## The volume per atom and minimum direct gap of crystals that contain oxygen

Calculations with PBE in the unnamed plane-wave code give the volume per atom and minimum direct gap of the 6 crystals that contain oxygen listed below.

```
crystal,volume per atom (Å³),minimum direct gap (eV)
TeO2 (P4_12_12),15.93,2.96
AlZnInO4 (R3m),11.59,1.77
TiO2 (anatase),11.67,2.43
TeO2 (P2_12_12_1),15.93,2.96
BiOF (P4/nmm),15.02,3.15
TeO2 (fluorite),13.02,2.38
```

A mean volume per atom of 14.96 Å³ holds for the 3 crystals that contain tellurium, against 12.76 Å³ for the rest. Crystals with a larger minimum direct gap mostly have a larger volume per atom as well. Compare BiOF with TeO2 (P4_12_12): a larger minimum direct gap for BiOF (3.15 eV against 2.96 eV) comes with a smaller volume per atom (15.02 Å³ against 15.93 Å³). With PBE, calculated volumes usually exceed measured ones a little. The densities are correspondingly slightly low.